The table lists the volume per atom and density of 10 crystals of space group Pm-3m, calculated with PET-OMat-S in UPET 0.3.1. The mean atomic mass comes from the formula alone, not from the calculations.

```json
[
  {"crystal": "Ba4TeSe3", "mean atomic mass (u)": 114, "volume per atom (Å³)": 39.32, "density (g/cm³)": 4.824},
  {"crystal": "Te", "mean atomic mass (u)": 128, "volume per atom (Å³)": 32.86, "density (g/cm³)": 6.449},
  {"crystal": "Ca4Te3Se", "mean atomic mass (u)": 78, "volume per atom (Å³)": 31.32, "density (g/cm³)": 4.122},
  {"crystal": "Ca4TeSe3", "mean atomic mass (u)": 66, "volume per atom (Å³)": 28.19, "density (g/cm³)": 3.864},
  {"crystal": "Ga4N", "mean atomic mass (u)": 59, "volume per atom (Å³)": 16.86, "density (g/cm³)": 5.771},
  {"crystal": "GaW3N", "mean atomic mass (u)": 127, "volume per atom (Å³)": 14.01, "density (g/cm³)": 15.059},
  {"crystal": "ZnCd3O4", "mean atomic mass (u)": 58, "volume per atom (Å³)": 12.96, "density (g/cm³)": 7.475},
  {"crystal": "Al8Fe4Co3Ni", "mean atomic mass (u)": 42, "volume per atom (Å³)": 11.69, "density (g/cm³)": 5.992},
  {"crystal": "Sc3AlN4", "mean atomic mass (u)": 27, "volume per atom (Å³)": 10.92, "density (g/cm³)": 4.141},
  {"crystal": "AlNi3C", "mean atomic mass (u)": 43, "volume per atom (Å³)": 10.65, "density (g/cm³)": 6.707}
]
```

Highest value of volume per atom: Ba4TeSe3, 39.32 Å³. Lowest value: AlNi3C, 10.65 Å³. Crystals with a larger volume per atom mostly have a higher mean atomic mass as well. An exception: Ca4Te3Se, with a larger volume per atom than GaW3N (31.32 Å³ against 14.01 Å³), has a mean atomic mass of 78 u, which is lower than the 127 u of GaW3N. For the 4 crystals that contain tellurium, the volume per atom averages 32.92 Å³, compared with 12.85 Å³ for all others.